The table below lists the minimum optical phonon frequency and lattice parameter a of 16 crystals with the cubic Laves structure, all calculated with SevenNet-l3i5 in SevenNet.

\begin{tabular}{lrr}
\hline
crystal & min. optical phonon at Γ (cm⁻¹) & a (Å) \\
\hline
ScFe2 & 155.42 & 6.970 \\
ScAl2 & 151.21 & 7.584 \\
HfFe2 & 118.54 & 6.988 \\
ScCo2 & 110.86 & 6.882 \\
HfMo2 & 103.00 & 7.585 \\
HfW2 & 93.24 & 7.627 \\
HfZn2 & 85.94 & 7.357 \\
Li2Lu & 80.17 & 8.102 \\
HfNb2 & 69.17 & 7.810 \\
NaPt2 & 62.15 & 7.591 \\
CaPd2 & 60.35 & 7.754 \\
NaAg2 & 48.56 & 8.060 \\
NaAu2 & 41.31 & 7.962 \\
NaCd2 & 40.66 & 8.508 \\
Li2La & 32.26 & 8.571 \\
ScAu2 & -59.40 & 7.789 \\
\hline
\end{tabular}

Of the crystals in the table, ScFe2 has the highest minimum optical phonon frequency, 155.42 cm⁻¹, and ScAu2 the lowest, -59.40 cm⁻¹. On the whole, the lattice parameter a decreases as the minimum optical phonon frequency increases. A case that runs against it is Li2Lu, whose minimum optical phonon frequency of 80.17 cm⁻¹ exceeds the -59.40 cm⁻¹ of ScAu2, while its lattice parameter a of 8.102 Å is larger than the value for ScAu2, 7.789 Å.

In the table of phonon frequencies, a negative entry stands for an imaginary frequency. An imaginary frequency tells us that the structure is not stable in this form.